# Computed minimum direct gap, effective electron mass and effective hole mass of crystals that contain oxygen

The following table gives calculated minimum direct gap, effective electron mass and effective hole mass for 9 crystals that contain oxygen. The calculations used r2SCAN as implemented in the unnamed code. Before these calculations, the structures had been relaxed using PBE. The mean atomic mass is not a calculated result but follows directly from the chemical formula.

```
crystal    structure  minimum direct gap (eV)  mean atomic mass (u)  electron mass (mₑ)  hole mass (mₑ)
ScAuO2          R-3m                      2.4                  68.5               0.628             0.4
PbTiO3          I4/m                      2.8                  60.6               1.131             1.2
Mg4Cd3O7        R-3m                      1.2                  39.0               0.289             1.2
Mg4Zn3O7        R-3m                      2.5                  29.0               0.368             1.3
SrAg4PbO4         C2                      2.3                  79.0               0.756             1.4
ZrTiN2O           Cc                      2.1                  36.6               1.345             1.5
SrSc4PbO8       Amm2                      3.2                  43.0               0.903             1.8
LuAl3O6           R3                      5.7                  35.2               0.395             2.5
MgRh2O4       spinel                      1.5                  42.0               0.629             2.6
```

The minimum direct gap is largest for LuAl3O6, with 5.7 eV, and smallest for Mg4Cd3O7, with 1.2 eV. The table shows no clear relation between the effective hole mass and the minimum direct gap. A mean minimum direct gap of 1.7 eV applies to the 3 crystals that contain magnesium, while the rest average 3.1 eV.